Table of density of states near the Fermi level and formation energy for crystals that contain barium

Using CP2K, I obtained the density of states near the Fermi level and formation energy of 11 crystals that contain barium at the PBE level. These calculated values are listed in the table.

```
crystal             DOS within 0.2 eV of the Fermi level (states/eV per atom)  formation energy (eV/atom)
Ba2ZnGeO5 (Pmm2)                                                         0.12                      -1.936
BaNiSnTe4 (I-4)                                                          0.42                      -0.489
Ba2NbPbO6 (P4/mmm)                                                       0.09                      -2.302
BaSrNbO4 (I4mm)                                                          0.38                      -2.743
Ba2NbBiO6 (P4/mmm)                                                       0.11                      -2.317
BaZrAl6 (P4/mmm)                                                         0.39                      -0.118
Ba2VAlO6 (P4/mmm)                                                        0.10                      -2.679
BaSrIrO4 (I4mm)                                                          0.56                      -1.911
Ba2ZrFeO6 (Fm-3m)                                                        0.18                      -2.576
BaAl2Ga2 (Imm2)                                                          0.27                      -0.360
BaHf3O6 (P4/mmm)                                                         0.52                      -2.763
```

The densities of states near the Fermi level and formation energies in the table do not vary together in any evident manner. Although the formation energy is almost equal for Ba2ZnGeO5 (-1.936 eV/atom) and BaSrIrO4 (-1.911 eV/atom), the density of states near the Fermi level is 0.12 states/eV per atom for the former and 0.56 states/eV per atom for the latter. Averaged over the 8 crystals that contain oxygen, the formation energy is -2.403 eV/atom. For the other crystals the mean is -0.322 eV/atom.